**Crystals that contain bromine: mean nearest-neighbour distance and minimum direct gap**

Here are the calculated mean nearest-neighbour distance and minimum direct gap of 11 crystals that contain bromine. Method: PBE, run in VASP 6.6.1.

| crystal | mean nearest-neighbour distance (Å) | minimum direct gap (eV) |
|---|---|---|
| RbAgBr2 (P-3m1) | 3.093 | 2.26 |
| Cd4PTe2Br (Pmm2) | 2.654 | 0.31 |
| Mg3Br4F2 (I4/mmm) | 2.276 | 3.33 |
| CsRbLi4Br6 (C2/m) | 2.759 | 4.21 |
| CsRbPtBr3Cl3 (R3m) | 2.720 | 1.71 |
| Cs2InBiBrCl5 (I4mm) | 2.986 | 1.42 |
| Mn2BiBr (P-6m2) | 2.876 | 0.35 |
| Cs3Br2F (P-6m2) | 3.454 | 4.24 |
| Cs2Pb2Br3Cl3 (P-4m2) | 3.156 | 1.97 |
| InBr (CsCl type) | 3.470 | 1.09 |
| Cs2CuAsBr6 (Fm-3m) | 2.922 | 1.16 |

There is no clear trend between mean nearest-neighbour distance and minimum direct gap among these crystals. CsRbLi4Br6 and CsRbPtBr3Cl3 match closely in mean nearest-neighbour distance, at 2.759 Å and 2.720 Å. In minimum direct gap they differ clearly, at 4.21 eV and 1.71 eV.